Crystals of space group P3m1: band gap, effective hole mass and effective electron mass

This table gives the band gap, effective hole mass and effective electron mass of 6 crystals of space group P3m1. The values come from PBE calculations run in ABINIT 10.8.3. The crystal structures had been relaxed with PBEsol before these calculations. The mean atomic mass follows directly from the formula of each crystal.

\begin{tabular}{lrrrr}
\hline
crystal & band gap (eV) & mean atomic mass (u) & hole mass (mₑ) & electron mass (mₑ) \\
\hline
ZnSiN2 & 0.77 & 30.4 & 0.65 & 0.2 \\
AlGa2P3 & 1.58 & 43.2 & 0.25 & 0.4 \\
LuCuNCl & 1.58 & 72.0 & 1.96 & 0.5 \\
ZnCd5Se4S2 & 0.69 & 84.0 & 0.27 & 0.1 \\
LuCuBrN & 1.69 & 83.1 & 2.05 & 0.3 \\
CdPbTeSe & 0.62 & 131.5 & 0.53 & 0.2 \\
\hline
\end{tabular}

Crystals with a larger effective electron mass mostly have a larger band gap as well. This is a tendency, and exceptions occur. LuCuNCl and LuCuBrN go against this tendency. LuCuNCl has the larger effective electron mass of the two (0.5 mₑ against 0.3 mₑ). Yet its band gap is smaller (1.58 eV against 1.69 eV). LuCuBrN has the largest band gap, with 1.69 eV. CdPbTeSe has the smallest, with 0.62 eV.